**Table of computed electron affinity and ionisation energy for films with (11-20) faces that contain antimony**

For 6 films with (11-20) faces that contain antimony, the table reports the electron affinity and ionisation energy. All entries come from PBE+D3 calculations that we run in SIESTA. All calculations use structures that we first relax with PBEsol.

```
crystal	crystal structure	film	electron affinity (eV)	ionisation energy (eV)
In5BiSb4(11-20)	R3m	4.6 Å	3.44	4.55
AlGaInSb3(11-20)	P3m1	6.7 Å	4.49	4.56
AlGa4Sb5(11-20)	R3m	4.3 Å	3.56	4.70
Al4GaSb3P2(11-20)	R3m	6.2 Å	4.81	4.83
GaBSbAs(11-20)	R3m	3.8 Å	3.89	5.07
Al3Ga2SbAs4(11-20)	R3m	4.1 Å	3.50	5.21
```

The ionisation energy and the electron affinity show no clear relation in this table.